**Work function and density of states near the Fermi level computed for a set of films that contain carbon**

Below are the work function and density of states near the Fermi level of 10 films that contain carbon. They were calculated with VASP, using r2SCAN. The crystal structures had been relaxed with PBE before these calculations.

| crystal | crystal structure | film | work function (eV) | DOS within 0.2 eV of the Fermi level (states/eV per atom) |
|---|---|---|---|---|
| HfC(001) | rock salt | 7.0 Å | 3.9 | 0.14 |
| Hf2TaNbC4(010) | C2/m | 8.1 Å | 3.6 | 0.25 |
| Hf2TiCN2(010) | Imm2 | 9.0 Å | 2.7 | 0.27 |
| TiTa2C3(001) | Immm | 14.1 Å | 4.0 | 0.31 |
| Zr3NbC4(11-20) | R-3m | 6.6 Å | 3.2 | 0.34 |
| Zr4C3N(11-20) | R-3m | 6.6 Å | 3.0 | 0.34 |
| Hf3CN2(100) | C2/m | 14.6 Å | 3.3 | 0.35 |
| NbC(001) | – | 9 Å, Nb at the surface | 3.5 | 0.39 |
| HfMoCN(11-20) | P3m1 | 7.5 Å | 4.1 | 0.51 |
| Ti2CN(10-10) | P-3m1 | 5.2 Å | 2.9 | 0.76 |

HfMoCN(11-20) had the largest work function in the table (4.1 eV), and Hf2TiCN2(010) had the smallest work function (2.7 eV). No clear relation between work function and density of states near the Fermi level was seen in this table. Averaged over the 5 crystals that contain nitrogen, the work function was 3.2 eV. For the remaining crystals the mean was 3.6 eV.